### Calculated density, band gap and volume per atom for crystals of space group Cmcm that contain tin

The table lists density, band gap and volume per atom for 14 crystals of space group Cmcm that contain tin, calculated at the r2SCAN level with VASP.

| crystal | density (g/cm³) | band gap (eV) | volume per atom (Å³) |
|---|---|---|---|
| Sn2Pb3O7 | 9.205 | 2.663 | 14.6 |
| Ge3Sn | 5.423 | 0.000 | 25.8 |
| Ca3Sn2O7 | 4.920 | 3.288 | 13.2 |
| CsSnI3 | 4.604 | 1.942 | 45.6 |
| Sr3Sn2O7 | 5.935 | 3.103 | 14.3 |
| MgSnO3 | 5.864 | 2.784 | 10.8 |
| Ti3Sn | 6.107 | 0.000 | 17.8 |
| SrSnO3 | 6.346 | 3.090 | 13.3 |
| Si3Sn | 3.600 | 0.439 | 23.4 |
| CaSn | 4.334 | 0.000 | 30.4 |
| CaCu2Sn2 | 6.275 | 0.000 | 21.4 |
| MnCu2Sn | 8.317 | 0.000 | 15.0 |
| ThCoSn4 | 9.047 | 0.000 | 23.4 |
| MgSn2O5 | 5.450 | 2.592 | 13.0 |

- In general, the band gap is smaller where the volume per atom is larger.
- CsSnI3 and Ti3Sn go against this tendency: CsSnI3 has the larger volume per atom (45.6 Å³ against 17.8 Å³), yet its band gap is larger (1.942 eV against 0.000 eV).
- Si3Sn is also an exception: its volume per atom of 23.4 Å³ is larger than the 15.0 Å³ of MnCu2Sn, yet its band gap of 0.439 eV is larger than that of MnCu2Sn (0.000 eV).
- For the 6 crystals that contain oxygen, the mean band gap comes to 2.920 eV, while the other crystals give 0.298 eV.